# Calculated maximum atomic spin moment, formation energy and volume per atom of crystals that contain tungsten

This table holds calculated maximum atomic spin moment, formation energy and volume per atom for 15 crystals that contain tungsten, obtained with PBE+U in VASP. The mean atomic mass came from the formula, not from the calculations.

```
crystal             max. spin moment of an atom (μB)  formation energy (eV/atom)  mean atomic mass (u)  volume per atom (Å³)
Sr2VWO6 (Fm-3m)                                 2.45                       -2.81                 50.60                  13.2
VWO3F2 (Cmcm)                                   2.67                       -2.51                 45.82                  13.8
CsCrW2O8 (Pccm)                                 2.93                       -2.08                 56.71                  15.8
NbCo2WO8 (C2/m)                                 2.92                       -2.06                 43.55                  13.0
VAgW2O8 (C2/c)                                  1.87                       -2.02                 54.54                  12.4
MnTlW2O8 (P2/c)                                 4.59                       -1.98                 62.92                  13.5
MnAgW2O8 (C2/c)                                 3.99                       -1.90                 54.87                  12.5
KNiW2O8 (P-3m1)                                 1.75                       -1.85                 49.46                  17.8
Ni2W2Pb4O13 (Imm2)                              1.80                       -1.65                 72.47                  13.8
Ni3WO6 (R3)                                     1.79                       -1.63                 45.59                  10.7
Ni2WO6 (P4_2/mnm)                               1.50                       -1.47                 44.14                  10.7
GdW2SiB (Cmcm)                                  6.89                       -0.24                112.77                  17.2
Gd2WBC (P4_2/mnm)                               6.93                       -0.23                104.23                  17.8
GdW4Si2 (Pnnm)                                  6.91                       -0.09                135.54                  18.2
EuW4Si2 (Pnnm)                                  6.66                        0.05                134.78                  18.8
```

Across the table, the 11 crystals that contain oxygen had a mean volume per atom of 13.4 Å³, and the others one of 18.0 Å³. Where the mean atomic mass was higher, the volume per atom was usually larger too. This did not hold for MnTlW2O8 and KNiW2O8. MnTlW2O8 had a higher mean atomic mass (62.92 u, against 49.46 u for KNiW2O8), and yet its volume per atom was smaller: 13.5 Å³ against 17.8 Å³.